This table holds the Young's modulus, transverse speed of sound, Poisson's ratio and elastic constant C44 of 10 crystals of space group P6_3mc. The numbers come from PET-OMat-S calculations run in UPET.

| crystal | Young's modulus (GPa) | transverse speed of sound (km/s) | Poisson's ratio | C44 (GPa) |
|---|---|---|---|---|
| AlGaInN3 | 218 | 4.0 | 0.2626 | 73.77 |
| AlGaInAs3 | 81 | 2.6 | 0.2631 | 27.56 |
| NbNiGe | 202 | 3.0 | 0.2981 | 87.95 |
| Cs3K3ZnSe4 | 18 | 1.4 | 0.3114 | 6.75 |
| AlGaInSb3 | 59 | 2.2 | 0.2698 | 19.71 |
| CrAlMoC | 262 | 4.1 | 0.2502 | 115.88 |
| Na6ZnSe3S | 30 | 2.0 | 0.3119 | 12.09 |
| AlGaInP3 | 100 | 3.3 | 0.2615 | 34.09 |
| LiMgSb | 42 | 2.2 | 0.2684 | 13.38 |
| TaNiGe | 219 | 2.7 | 0.2943 | 86.54 |

As a rule, a higher elastic constant C44 comes with a higher Young's modulus. There may be exceptions. Not all crystals follow it. NbNiGe has a higher elastic constant C44 than AlGaInN3, 87.95 GPa versus 73.77 GPa. Its Young's modulus, however, is lower: 202 GPa versus 218 GPa. CrAlMoC has the highest Young's modulus in the table, with 262 GPa. Cs3K3ZnSe4 has the lowest Young's modulus, with 18 GPa.